The table lists the electron affinity, mean nearest-neighbour distance, band gap and ionisation energy of 15 films with (101) faces, calculated with r2SCAN in VASP.

```
crystal        crystal structure    film  electron affinity (eV)  mean nearest-neighbour distance (Å)  band gap (eV)  ionisation energy (eV)
MgF2(101)                 rutile   7.7 Å                     1.8                                 1.94           6.99                   8.772
Hf2N2O(101)               I4/mmm   7.4 Å                     2.2                                 1.99           3.03                   5.205
RbInTe2(101)              I4/mcm   5.6 Å                     2.4                                 3.05           2.25                   4.699
Bi2SeO2(101)              I4/mmm   3.7 Å                     3.3                                 2.28           1.93                   5.245
CaWO4(101)                I4_1/a   4.7 Å                     2.1                                 1.86           5.44                   7.574
ZrGeO4(101)               I4_1/a  13.3 Å                     2.4                                 1.82           3.98                   6.348
TlSe(101)                 I4/mcm   8.1 Å                     4.1                                 2.75           1.15                   5.211
TlS(101)                  I4/mcm   7.7 Å                     3.7                                 2.58           1.53                   5.188
ZnIn2Se4(101)              I-42m  10.2 Å                     4.6                                 2.48           1.44                   6.032
Na4SeS(101)               P4/mmm   3.8 Å                     1.4                                 2.81           2.73                   4.100
Cu2HgI4(101)               I-42m  10.8 Å                     4.1                                 2.58           1.24                   5.391
SnO2(101)                 rutile   5.3 Å                     6.2                                 2.00           1.39                   7.592
PtS(101)                P4_2/mmc  15.1 Å                     5.0                                 2.29           0.65                   5.624
TeO2(101)               P4_12_12   8.1 Å                     3.5                                 1.88           2.79                   6.288
Bi2TeO2(101)              I4/mmm   3.8 Å                     3.6                                 2.31           1.09                   4.701
```

A larger electron affinity generally goes with a smaller band gap, although not in every case. The tendency does not hold for ZnIn2Se4(101) and Bi2TeO2(101). Although ZnIn2Se4(101) has a larger electron affinity, 4.6 eV compared with 3.6 eV, its band gap of 1.44 eV is larger than the 1.09 eV of Bi2TeO2(101). The largest band gap in the table belongs to MgF2(101), at 6.99 eV, and the smallest band gap to PtS(101), at 0.65 eV.